How crystals of space group Pmma compare: minimum optical phonon frequency, bulk modulus and Young's modulus

This table covers 6 crystals of space group Pmma. Its columns show the minimum optical phonon frequency, bulk modulus and Young's modulus. Each value is the result of a calculation with MACE-MPA-0, done in MACE 0.3.16.

```
crystal,min. optical phonon at Γ (cm⁻¹),bulk modulus (GPa),Young's modulus (GPa)
ReWO6,30.5,211,290.0
VCrB4,122.7,280,490.8
Al4CdCo,33.8,82,84.4
InPd2Sb,14.9,83,63.2
HfNi2Si,-64.5,174,188.8
AgAu3Sn4,17.2,66,37.1
```

The bulk modulus ranges from 66 GPa for AgAu3Sn4 up to 280 GPa for VCrB4. As a rule, the bulk modulus goes up with the Young's modulus. It is a tendency, not a law. Not every crystal fits. Al4CdCo has a higher Young's modulus than InPd2Sb, 84.4 GPa against 63.2 GPa. Yet its bulk modulus is lower, 82 GPa against 83 GPa. Not every frequency in the table is a real one. The negative entries are imaginary frequencies. They signal that the structure is not stable in this arrangement.